Table: maximum gap near the Fermi level and distance to the site's neighbours, point defects in crystals that contain carbon

Calculated maximum gap near the Fermi level and distance to the site's neighbours for 7 point defects in crystals that contain carbon (r2SCAN, VASP 6.6.1).

\begin{tabular}{lrrrr}
\hline
crystal & crystal structure & defect & max. gap near the Fermi level (eV) & mean distance to neighbours (Å) \\
\hline
Sr2SiCN4 & C2/m & B-doped, cell of 32 atoms & 1.0 & 1.334 \\
ZrSiC2 & P6\_3mc & 25\% N & 0.5 & 1.990 \\
SiC & P6\_3mc & 3.12\% Ga & 1.8 & 1.995 \\
GeSiC2 & P-4m2 & As-doped, cell of 32 atoms & 0.8 & 2.239 \\
Si2PbC3 & P3m1 & 5.56\% B & 0.7 & 1.993 \\
Y3C2I & P-3m1 & P-doped, cell of 24 atoms & 0.5 & 2.713 \\
Ca2SiCO6 & R32 & Mg-doped, cell of 40 atoms & 4.5 & 2.168 \\
\hline
\end{tabular}

Between the distance to the site's neighbours and the maximum gap near the Fermi level there is no clear connection in this set. P-doped Y3C2I has the largest distance to the site's neighbours, at 2.713 Å. B-doped Sr2SiCN4 has the smallest, at 1.334 Å.